Computed work function and density of states near the Fermi level for a set of films with (11-20) faces

The following table collects work function and density of states near the Fermi level for 8 films with (11-20) faces. These are calculated values, obtained with PBE using GPAW 26.7.0.

| crystal | crystal structure | film | work function (eV) | DOS within 0.2 eV of the Fermi level (states/eV per atom) |
|---|---|---|---|---|
| ZrMoN2(11-20) | P-6m2 | 5.5 Å | 3.290 | 0.27 |
| Zr3Hf2Fe(11-20) | – | 10 Å, Fe at the surface | 3.350 | 1.11 |
| InHg(11-20) | R-3m | 9.3 Å | 3.888 | 0.43 |
| InAuSn(11-20) | P3m1 | 9.4 Å | 4.234 | 0.42 |
| NiPdBiSb(11-20) | P3m1 | 6.2 Å | 4.452 | 0.76 |
| MoP(11-20) | – | 10 Å, P at the surface | 4.561 | 0.91 |
| Ge2SnPb(11-20) | P3m1 | 6.7 Å | 4.679 | 0.50 |
| Si2GeC(11-20) | R3m | 5.1 Å | 4.784 | 0.33 |

If we compare the work function with the density of states near the Fermi level, no clear pattern appears in this set of crystals. Of all the crystals listed, Si2GeC(11-20) has the largest work function, at 4.784 eV. The smallest work function belongs to ZrMoN2(11-20), at 3.290 eV.